**Computed density and lattice parameter a of crystals of space group P3m1 that contain carbon**

For 11 crystals of space group P3m1 that contain carbon, the density and lattice parameter a given here were computed at the LDA level using SIESTA.

| crystal | density (g/cm³) | a (Å) |
|---|---|---|
| HfSnPbC | 9.9 | 3.423 |
| Ti3Al2W3C4 | 9.3 | 2.976 |
| TaSiSnC | 8.8 | 3.108 |
| ZrTaAlC | 8.5 | 3.148 |
| GePbCO | 8.1 | 3.303 |
| Ge3Sn2Pb4C3 | 8.1 | 3.588 |
| SnPbCO | 7.8 | 3.637 |
| SiPbCO | 7.7 | 3.179 |
| ZrV5CN5 | 6.7 | 2.819 |
| Ge2Sn3C | 5.9 | 4.054 |
| TiSiC2 | 3.7 | 3.230 |

The largest lattice parameter a in the table belongs to Ge2Sn3C (4.054 Å), and the smallest to ZrV5CN5 (2.819 Å). Comparing the density with the lattice parameter a across the table reveals no consistent pattern.

Replacing one element by the next one down its group raises the lattice parameter a at each step: SiPbCO 3.179 Å, GePbCO 3.303 Å, SnPbCO 3.637 Å. For the 3 entries that contain germanium, the lattice parameter a averages 3.648 Å. The corresponding mean for the other entries is 3.190 Å. It should be kept in mind that these calculations do not establish whether each crystal can be made. Some of the crystals exist only on paper.